Using UPET at the PET-OMat-S level, we obtain the longitudinal speed of sound, shear modulus and minimum optical phonon frequency of 19 crystals of four elements, listed in the table.

| crystal | structure | longitudinal speed of sound (km/s) | shear modulus (GPa) | min. optical phonon at Γ (cm⁻¹) |
|---|---|---|---|---|
| ScTaPb2O6 | C2/m | 5.258 | 70.69 | −47 |
| TaPb2BiO6 | C2/m | 4.190 | 39.24 | −45 |
| Zn2CdHgTe4 | Cm | 3.134 | 16.13 | 22 |
| NbFePb2O6 | Pmm2 | 3.393 | 23.87 | 35 |
| Mg2Be2TeSe3 | R3m | 4.549 | 22.37 | 37 |
| KEuZn5Pd5 | Cmm2 | 4.033 | 35.87 | 48 |
| Ce2Pt3Ru3B4 | P6/mmm | 5.127 | 83.66 | 62 |
| InBSbP | R3m | 4.893 | 42.04 | 72 |
| TiPdPt2Si4 | Pm | 4.899 | 49.58 | 75 |
| TaNb2PdSi4 | Pm | 5.480 | 52.50 | 82 |
| AlB3As2P2 | Cm | 7.682 | 81.16 | 86 |
| ZrFe2WO8 | Amm2 | 4.443 | 31.24 | 90 |
| InNiAuSn | P3m1 | 3.511 | 28.82 | 91 |
| Hf2CrWN2 | P4mm | 5.675 | 136.70 | 100 |
| ScMnCoMo | P4mm | 5.544 | 65.90 | 103 |
| Ti4AlSiC2 | P-6m2 | 8.466 | 113.09 | 104 |
| ZnAl2SnN4 | Pm | 7.407 | 88.23 | 111 |
| MnFeCoPd | Pmmm | 5.276 | 58.74 | 115 |
| CrMo3CN3 | Pm | 8.337 | 180.68 | 190 |

The largest value of the longitudinal speed of sound belongs to Ti4AlSiC2 (8.466 km/s) and the smallest to Zn2CdHgTe4 (3.134 km/s). Crystals with a higher longitudinal speed of sound mostly have a higher shear modulus as well. Mg2Be2TeSe3 departs from this tendency. Its longitudinal speed of sound is higher than that of KEuZn5Pd5 (4.549 km/s against 4.033 km/s), but its shear modulus is lower (22.37 GPa against 35.87 GPa).

Each negative frequency in the table represents an imaginary phonon frequency. Its presence tells us that the structure, in this form, is not stable.